Computed volume per atom and formation energy for crystals of space group Cmcm

Calculated with PBE in VASP, the volume per atom and formation energy of 18 crystals of space group Cmcm are collected in the table below.

<table>
<tr><th>crystal</th><th>volume per atom (Å³)</th><th>formation energy (eV/atom)</th></tr>
<tr><td>VFe2BP</td><td>10.6</td><td>-0.305</td></tr>
<tr><td>TmCr2B2</td><td>12.1</td><td>-0.120</td></tr>
<tr><td>YV2Fe4Si6</td><td>13.4</td><td>-0.472</td></tr>
<tr><td>HoFe6Ge6</td><td>14.2</td><td>-0.279</td></tr>
<tr><td>PrNi2GeB</td><td>15.4</td><td>-0.406</td></tr>
<tr><td>Lu2Ga9Co3</td><td>15.5</td><td>-0.455</td></tr>
<tr><td>LaV5P3</td><td>15.6</td><td>-0.819</td></tr>
<tr><td>Zr3Co2Ge3</td><td>16.5</td><td>-0.714</td></tr>
<tr><td>LuGa4Ni</td><td>16.9</td><td>-0.489</td></tr>
<tr><td>Au2Pt</td><td>17.1</td><td>0.040</td></tr>
<tr><td>Lu3Ni2Si3</td><td>17.2</td><td>-0.850</td></tr>
<tr><td>Dy3Ni2Si3</td><td>18.2</td><td>-0.824</td></tr>
<tr><td>SmCr2Fe4Sb6</td><td>18.4</td><td>-0.002</td></tr>
<tr><td>Tb2Ga5In4Ni3</td><td>18.4</td><td>-0.346</td></tr>
<tr><td>LiDy3Cr2Co</td><td>21.6</td><td>0.236</td></tr>
<tr><td>K2LiP</td><td>29.1</td><td>-0.393</td></tr>
<tr><td>Rb2CoAs2</td><td>30.3</td><td>-0.283</td></tr>
<tr><td>K2AgAs</td><td>30.9</td><td>-0.406</td></tr>
</table>

The largest volume per atom in the table belongs to K2AgAs (30.9 Å³), the smallest to VFe2BP (10.6 Å³). Between the formation energy and the volume per atom, no clear relation can be seen in these results.

HoFe6Ge6 and Rb2CoAs2 have nearly the same formation energy (-0.279 eV/atom and -0.283 eV/atom) but clearly different volumes per atom: 14.2 Å³ and 30.3 Å³. Averaged over the 3 crystals that contain boron, the volume per atom comes to 12.7 Å³. For the others the mean is 19.6 Å³.